Crystals of space group P4/mmm: basal-plane phonon-limited resistivity at 300 K, bulk modulus and elastic constant C33

For 9 crystals of space group P4/mmm, the table gives the basal-plane phonon-limited resistivity at 300 K, bulk modulus and elastic constant C33 calculated with PBEsol in the unnamed code.

| crystal | basal-plane phonon-limited resistivity at 300 K (μΩ cm) | bulk modulus (GPa) | C33 (GPa) |
|---|---|---|---|
| Ti5Al4Cu | 19.3 | 124 | 175.7 |
| Hf2AlCu | 27.1 | 126 | 176.3 |
| MgPt2W | 12.5 | 195 | 283.5 |
| NbGaCo2 | 18.2 | 216 | 306.9 |
| TiTa2Mo3 | 11.3 | 223 | 322.7 |
| Zr3HfN4 | 11.5 | 273 | 596.8 |
| Hf2TaNbC4 | 18.5 | 291 | 664.0 |
| TiTaC2 | 13.9 | 309 | 705.8 |
| HfTa3C4 | 21.0 | 320 | 687.4 |

- Of all entries, HfTa3C4 has the highest bulk modulus, at 320 GPa, and Ti5Al4Cu the lowest, at 124 GPa.
- Elastic constant C33 and bulk modulus tend to rise together here: a higher bulk modulus mostly comes with a higher elastic constant C33.
- HfTa3C4 and TiTaC2 go against this tendency. The bulk modulus of HfTa3C4 is higher (320 GPa against 309 GPa), but its elastic constant C33 is lower (687.4 GPa against 705.8 GPa).
- Bulk modulus averages 307 GPa among the 3 crystals that contain carbon and 193 GPa among the others.